VASP calculations with optB88-vdW provided the volume per atom, minimum direct gap and effective hole mass of the 7 crystals that contain aluminium in the table. Values of the mean atomic mass were not calculated but follow from the composition stated in the formula.

```
crystal       structure  volume per atom (Å³)  mean atomic mass (u)  minimum direct gap (eV)  hole mass (mₑ)
AlSb        zinc blende                 30.10                 74.37                     1.25            0.16
AlInCu2Te4          I-4                 29.55                 97.41                     0.41            0.13
Al2TeSe             R3m                 28.60                 65.13                     1.16            0.35
AlSiTe             R-3m                 27.62                 60.89                     1.14            0.31
AlSiSe             R-3m                 23.84                 44.68                     1.46            0.35
Al2InAsP2          P3m1                 23.43                 50.94                     1.45            0.25
AlAgSeS      I2_12_12_1                 23.14                 61.47                     1.52            1.07
```

Where the minimum direct gap is larger, the volume per atom is mostly smaller. AlSb and AlSiTe are one exception. AlSb has the larger minimum direct gap of the two, 1.25 eV compared with 1.14 eV, while its volume per atom, 30.10 Å³, is larger than that of AlSiTe, 27.62 Å³.